### Crystals of space group Pmc2_1: volume per atom and formation energy

We look at 12 crystals of space group Pmc2_1. The table gives their volume per atom and formation energy. The values were calculated in VASP with PBE. The mean atomic mass does not come from the calculations. It is found from the formula alone.

\begin{tabular}{lrrr}
\hline
crystal & mean atomic mass (u) & volume per atom (Å³) & formation energy (eV/atom) \\
\hline
GaBP2 & 36 & 15.84 & -0.241 \\
Mn2FeNiP2 & 48 & 11.41 & -0.586 \\
Mn2FeCoP2 & 48 & 11.27 & -0.601 \\
Cr3PtAsP & 76 & 14.35 & -0.186 \\
Y6FeNi & 81 & 26.04 & -0.121 \\
Ta2NbN3 & 83 & 11.55 & -1.182 \\
PdIrSi2 & 89 & 14.79 & -0.646 \\
CoPtGe2 & 100 & 14.98 & -0.371 \\
PdPtSiGe & 101 & 15.97 & -0.525 \\
Ba5HoNi3Ag3 & 113 & 30.57 & -0.092 \\
Pt4Si3Ge & 117 & 15.76 & -0.612 \\
TbCoPb & 142 & 21.59 & -0.208 \\
\hline
\end{tabular}

The formation energy and the volume per atom mostly rise together. A crystal with a higher formation energy usually has a larger volume per atom. Cr3PtAsP has a higher formation energy than PdPtSiGe (-0.186 eV/atom against -0.525 eV/atom). Yet its volume per atom is smaller: 14.35 Å³ against 15.97 Å³. The formation energy ranges from -1.182 eV/atom for Ta2NbN3 to -0.092 eV/atom for Ba5HoNi3Ag3.